**Transverse speed of sound and volume per atom of crystals of space group P1**

The transverse speed of sound and volume per atom given below for 19 crystals of space group P1 were obtained from PET-MAD-S 1.6 calculations performed with UPET.

```
crystal        transverse speed of sound (km/s)  volume per atom (Å³)
Sc4AlGa2BN8                                4.48                  10.8
Si2Ge3SnN8                                 4.45                  11.3
Ta2NbW3C5                                  3.19                  11.3
CuAsN2                                     2.84                  11.7
Sc3Ga4InN8                                 3.55                  13.0
ScGa4In3N8                                 3.44                  13.2
Ga3In2AsN4                                 3.28                  14.8
TaNb3As3P                                  3.24                  17.1
Ga2InB3As2P4                               3.77                  17.2
HfZn3AlGa2                                 2.58                  17.8
Cu3SbS4                                    1.86                  19.0
Zn2Ge2SbAsP2                               2.83                  22.5
Be2SiSnSb2As2                              2.88                  23.2
Ga2InSb3As2P4                              2.22                  24.8
Al2GaInSbAs3                               2.62                  25.7
Si3SnSe7S                                  1.94                  27.1
Si2Sn2Se7S                                 1.76                  28.6
In4Se5S                                    1.62                  28.8
Sn4Se7S                                    1.53                  31.2
```

Sn4Se7S shows the largest volume per atom of all entries, 31.2 Å³. At the other end of the range lies Sc4AlGa2BN8, with 10.8 Å³. There is a general tendency for the transverse speed of sound to decrease as the volume per atom increases. The trend does not hold for Ga2InB3As2P4 and Ta2NbW3C5. The volume per atom is larger for Ga2InB3As2P4 (17.2 Å³) than for Ta2NbW3C5 (11.3 Å³), but the transverse speed of sound of Ga2InB3As2P4, 3.77 km/s, is higher than the 3.19 km/s of Ta2NbW3C5. Al2GaInSbAs3 and Cu3SbS4 also run counter to the trend: although the volume per atom of Al2GaInSbAs3 is larger (25.7 Å³ compared with 19.0 Å³), its transverse speed of sound, at 2.62 km/s, is higher than that of Cu3SbS4, at 1.86 km/s. It should be borne in mind that these calculations give no indication of whether every crystal listed can be synthesised. Some are known only as hypothetical structures.